This table holds Young's modulus, mean nearest-neighbour distance and transverse speed of sound of 16 crystals of space group Immm, each computed with SevenNet-0 using SevenNet 0.13.0.

```
crystal	Young's modulus (GPa)	mean nearest-neighbour distance (Å)	transverse speed of sound (km/s)
Ti5CN4	389.94	2.13	5.400
Hf2TiC3	373.17	2.26	3.801
Ta2CrC3	311.32	2.18	3.161
Sc4GaN5	287.72	2.20	4.877
Sc4AlN5	287.52	2.17	5.173
Sc4InN5	249.22	2.25	4.347
ScHfB4	236.00	2.05	3.510
Zr4NbN5	233.82	2.27	3.445
Sc2TaNbO8	205.35	2.01	3.764
ZrTi2RuO8	190.17	1.99	3.751
VSn3O8	188.63	2.02	3.407
ZrNb2O6	174.61	2.17	3.185
NbVSn2O8	163.39	2.02	3.235
Nb3VO8	144.92	2.03	3.205
Sr2MnO3	107.64	2.21	2.946
Mn5In6Co	69.27	2.69	1.907
```

The Young's modulus is highest for Ti5CN4 and lowest for Mn5In6Co, at 389.94 GPa and 69.27 GPa. In most cases a higher transverse speed of sound comes with a higher Young's modulus. Not every pair follows this. For ZrTi2RuO8 the transverse speed of sound is 3.751 km/s, for Ta2CrC3 it is 3.161 km/s, yet the Young's modulus of ZrTi2RuO8, at 190.17 GPa, is lower than the 311.32 GPa of Ta2CrC3.